Calculated maximum atomic spin moment and maximum gap near the Fermi level of point defects in crystals that contain oxygen

For 7 point defects in crystals that contain oxygen, the maximum atomic spin moment and maximum gap near the Fermi level were calculated with PBEsol using GPAW, and the values are given below. Before the values were calculated, the structures were relaxed with LDA.

| crystal | crystal structure | defect | max. spin moment of an atom (μB) | max. gap near the Fermi level (eV) |
|---|---|---|---|---|
| LiAlO2 | R-3m | Cd-doped, cell of 64 atoms | 0.190 | 5.012 |
| KLaTi2O6 | P4/mmm | 16.7% N | 0.247 | 1.129 |
| SrTiO3 | I4/mcm | 16.7% N | 0.253 | 0.900 |
| Ga2O3 | R-3c | Ga vacancy, cell of 39 atoms | 0.255 | 2.875 |
| Mg2Zn3O5 | Cm | Ag-doped, cell of 30 atoms | 0.289 | 1.122 |
| LiAsO3 | R-3 | As vacancy, cell of 39 atoms | 0.397 | 2.976 |
| Al3GaO6 | R3 | Zr-doped, cell of 40 atoms | 0.474 | 4.718 |

The smallest maximum atomic spin moment was calculated for Cd-doped LiAlO2 and the largest for Zr-doped Al3GaO6, with values of 0.190 μB and 0.474 μB respectively. Across these crystals, the maximum gap near the Fermi level gives no clear indication of the maximum atomic spin moment.